**Point defects in crystals that contain iron: maximum shift of a host atom and defect formation energy**

The table below lists the maximum shift of a host atom and defect formation energy of 10 point defects in crystals that contain iron, calculated with PBEsol in VASP 6.6.1.

| crystal | crystal structure | defect | max. shift of a host atom (Å) | defect formation energy (eV) |
|---|---|---|---|---|
| Fe3Ge | Cu3Au type | Ge vacancy, cell of 31 atoms | 0.05 | 2.10 |
| Fe3CoF8 | Cmmm | H interstitial, cell of 25 atoms | 0.52 | 1.51 |
| FePt | P4/mmm | Fe-on-Pt antisite, cell of 32 atoms | 0.04 | 1.22 |
| CaTaFe4 | F-43m | Fe-on-Ta antisite, cell of 24 atoms | 0.11 | 0.98 |
| CaFe2AsP | I4mm | As-on-P antisite, cell of 25 atoms | 0.05 | 0.94 |
| FeCo2Ge | Heusler | Fe vacancy, cell of 31 atoms | 0.06 | 0.24 |
| FeNiPd2 | P2/m | Ni-on-Pd antisite (next to 4 Fe, 2 Ni and 6 Pd), cell of 32 atoms | 0.06 | 0.07 |
| FeNi3 | Cu3Au type | Ni-on-Fe antisite, cell of 32 atoms | 0.00 | 0.05 |
| Fe2Co | R32 | Fe-on-Co antisite, cell of 24 atoms | 0.01 | −0.05 |
| NbFeO4 | P2/c | H interstitial, cell of 25 atoms | 0.23 | −0.57 |

No crystal here exceeds the Ge vacancy in Fe3Ge in defect formation energy, and none falls below the H interstitial in NbFeO4, whose value of −0.57 eV compares with 2.10 eV for the Ge vacancy in Fe3Ge. No consistent pattern links the maximum shift of a host atom to the defect formation energy among these crystals.